Calculated substitution energy, density of states near the Fermi level and change in volume per atom of rhenium-doped crystals

Set out below are the substitution energy, density of states near the Fermi level and change in volume per atom of 9 rhenium-doped crystals. Every value was calculated with the unnamed plane-wave code, using HSE06.

\begin{tabular}{lrrrrr}
\hline
crystal & crystal structure & defect & substitution energy (eV) & DOS within 0.4 eV of the Fermi level (states/eV per atom) & change in volume (\%) \\
\hline
HfN & rock salt & Re-doped, cell of 32 atoms & 4.644 & 0.3 & -0.96 \\
NbN & NiAs type & Re-doped, cell of 36 atoms & 3.842 & 0.1 & -0.43 \\
MoN & P6\_3mc & Re-doped, cell of 32 atoms & 1.319 & 0.3 & -0.09 \\
MoP & WC type & Re-doped, cell of 36 atoms & 0.696 & 0.3 & -0.19 \\
PtSi & Pnma & Re-doped, cell of 32 atoms & 0.652 & 0.2 & -0.38 \\
AlRu & CsCl type & Re-doped, cell of 32 atoms & 0.285 & 0.5 & 0.52 \\
W2B & I4/mcm & Re-doped, cell of 24 atoms & 0.023 & 0.4 & -0.42 \\
Nb3Mo13 & Pm-3m & Re-doped, cell of 32 atoms & -0.230 & 0.4 & -0.15 \\
Pd & fcc & Re-doped, cell of 27 atoms & -0.616 & 1.1 & -0.33 \\
\hline
\end{tabular}

In most cases, the crystal with the higher density of states near the Fermi level of a given pair is the one with the lower substitution energy. The tendency does not hold for Re-doped HfN and Re-doped PtSi. Although the density of states near the Fermi level of Re-doped HfN is higher (0.3 states/eV per atom as against 0.2 states/eV per atom), its substitution energy of 4.644 eV is higher than the 0.652 eV of Re-doped PtSi. The 3 crystals that contain nitrogen have a mean density of states near the Fermi level of 0.2 states/eV per atom, the remainder one of 0.5 states/eV per atom. The density of states near the Fermi level ranges from 0.1 states/eV per atom for Re-doped NbN to 1.1 states/eV per atom for Re-doped Pd.

The defects are neutral, and their energies refer to atoms exchanged with the pure elements.